A survey of crystals that contain bromine: computed band gaps

Calculations with VASP 6.6.1 at the G0W0@PBE level supply the band gaps of the 8 crystals that contain bromine assembled in the table. All crystals were first relaxed at the PBEsol level, and these structures were then used throughout. The mean atomic mass given in the table is not a calculated result but follows directly from the chemical formula.

| crystal | structure | mean atomic mass (u) | band gap (eV) |
|---|---|---|---|
| RbCdBr3 | cubic perovskite | 87.52 | 2.0 |
| Rb4Br3Cl | Im-3m | 77.13 | 6.8 |
| Na3As2PBr2 | Fmm2 | 51.20 | 1.9 |
| Sr2BBrN2 | R-3m | 48.99 | 4.0 |
| CaBrF | P4/nmm | 46.33 | 7.7 |
| Na2BrCl | P4/mmm | 40.33 | 7.3 |
| Na3Li3Br2Cl4 | C2/m | 32.62 | 7.6 |
| Li6IBrCl4 | Cmmm | 32.52 | 7.4 |

Na3As2PBr2 has the smallest band gap in the table, 1.9 eV, whereas that of CaBrF, 7.7 eV, is the largest. The data suggest that the mean atomic mass is generally lower in crystals whose band gap is larger. One pair that goes against it is CaBrF and Li6IBrCl4. Although CaBrF has the larger band gap, 7.7 eV compared with 7.4 eV, its mean atomic mass of 46.33 u is higher than the 32.52 u of Li6IBrCl4. The 4 crystals that contain chlorine have a mean band gap of 7.3 eV, compared with 3.9 eV for the remainder.